### Exercise: band gaps of crystals of space group R3 that contain oxygen

This exercise uses calculated data for 15 crystals of space group R3 that contain oxygen. The table gives band gaps, obtained with mBJ in VASP. Before these calculations, all structures had been relaxed with PBEsol. One column is not a calculated result. The mean atomic mass follows from the formula of each crystal.

```
crystal    mean atomic mass (u)  band gap (eV)
ScAl3O6                      22          6.514
ScGa3O6                      35          5.418
Al2GaInO6                    33          5.080
NaLiTa2O6                    49          4.751
YGa2InO6                     44          4.540
ScGaIn2O6                    44          4.310
ScIn3O6                      49          4.040
LiTaNbHO6                    38          3.753
KV2HO6                       24          3.118
Na2VBiO6                     40          2.024
Ti2CdSnO6                    42          1.871
TiMn2SnO6                    37          1.753
NaLiBi2O6                    54          1.273
V2AgHO6                      31          1.228
AlFe2SbO6                    36          0.479
```

The band gap ranges from 0.479 eV for AlFe2SbO6 to 6.514 eV for ScAl3O6. So ScAl3O6 has the largest value, and AlFe2SbO6 has the smallest. Sorting by the band gap does not put the mean atomic mass in any clear order. The two quantities appear unrelated here.